# Table of ionisation energy and band gap for single layers

None of the values in this table are measured. The ionisation energy and band gap of these 9 single layers come from PBE+D3 calculations carried out in CP2K 2026.2.

```
crystal    ionisation energy (eV)  band gap (eV)
Mg2ZnCl6                      8.2          4.708
InBi2SbS6                     6.6          1.361
SnSeS                         6.4          0.913
InSe                          6.0          1.501
Sb4Se5S                       5.9          0.988
AlB3N4                        5.6          4.512
BaSnF4                        5.6          4.326
Bi2Te3                        5.5          0.973
GaN                           5.3          2.166
```

The ionisation energy and the band gap of these crystals do not follow each other in any clear way. The mean band gap is 1.087 eV for the 3 crystals that contain sulfur and 3.031 eV for all the others. The band gap runs from 0.913 eV for SnSeS up to 4.708 eV for Mg2ZnCl6.